Computed elastic constant C11, maximum zone-centre phonon frequency without LO shift and volume per atom of crystals of space group R3m

We run UPET 0.3.1 with PET-OMAD-S on 8 crystals of space group R3m and report their calculated elastic constant C11, maximum zone-centre phonon frequency without LO shift and volume per atom in the table.

```
crystal    C11 (GPa)  max. phonon at Γ, no LO shift (cm⁻¹)  volume per atom (Å³)
Hg2AsI          56.8                                   198                  33.2
ZnHgSe2         82.8                                   208                  25.4
Hf4SeS7         84.8                                   322                  22.4
Si4Ge4SnC      117.8                                   728                  20.1
W3Mo4          410.7                                   226                  15.5
HfNbC          264.6                                   598                  14.9
TiNbSiC        269.5                                   666                  13.3
NbSiC2         330.5                                   720                  12.2
```

W3Mo4 shows the highest elastic constant C11 in the table (410.7 GPa), while Hg2AsI shows the lowest (56.8 GPa). Crystals with a higher elastic constant C11 mostly have a smaller volume per atom. One exception involves W3Mo4 and TiNbSiC. The elastic constant C11 of W3Mo4 is higher (410.7 GPa against 269.5 GPa), but its volume per atom is larger (15.5 Å³ against 13.3 Å³). Splitting the table, we find a mean elastic constant C11 of 288.2 GPa for the 3 crystals that contain niobium and of 150.6 GPa for all others.